I calculated the surface energy, mean nearest-neighbour distance and band gap of 15 films with (010) faces with PBEsol in VASP and list the results in the table below.

| crystal | crystal structure | film | surface energy (J/m²) | mean nearest-neighbour distance (Å) | band gap (eV) |
|---|---|---|---|---|---|
| HfO2(010) | P2_12_12 | 7.7 Å | 2.781 | 1.99 | 2.1 |
| MgCd3Se2S2(010) | Cm | 6.3 Å | 0.444 | 2.48 | 1.9 |
| TlBS3(010) | P2_1/c | 17.6 Å | 0.082 | 2.15 | 1.7 |
| ZnCd2Te3(010) | Imm2 | 20.2 Å | 0.284 | 2.69 | 1.1 |
| AlIn5As6(010) | Cm | 19.1 Å | 0.554 | 2.56 | 0.5 |
| AlAuS3(010) | Cc | 22.5 Å | 0.312 | 2.30 | 0.3 |
| InAgBi(010) | Imm2 | 4.2 Å | 0.506 | 2.94 | 0.0 |
| MgZnO2(010) | Cmmm | 3.9 Å | 3.289 | 1.91 | 0.0 |
| Ti2Mo2CN(010) | Imm2 | 8.4 Å | 2.201 | 2.02 | 0.0 |
| Al4Sb3As(010) | Cm | 6.4 Å | 0.674 | 2.56 | 0.0 |
| Nb2CN(010) | Pmmn | 4.4 Å | 1.612 | 2.14 | 0.0 |
| WP2(010) | Cmc2_1 | 5.6 Å | 1.649 | 2.30 | 0.0 |
| CoPtSi2(010) | Pmc2_1 | 17.7 Å | 2.364 | 2.28 | 0.0 |
| HfSnO4(010) | Cmmm | 3.4 Å | 2.104 | 2.04 | 0.0 |
| Ta2SeC(010) | Imm2 | 4.8 Å | 2.334 | 2.26 | 0.0 |

In general, the surface energy is lower where the mean nearest-neighbour distance is larger, although the trend is not strict. Compare Al4Sb3As(010) and TlBS3(010). The mean nearest-neighbour distance of Al4Sb3As(010) is larger (2.56 Å against 2.15 Å), but its surface energy is higher (0.674 J/m² against 0.082 J/m²), contrary to the tendency. AlAuS3(010) and CoPtSi2(010) have nearly the same mean nearest-neighbour distance (2.30 Å and 2.28 Å) but clearly different surface energies (0.312 J/m² and 2.364 J/m²).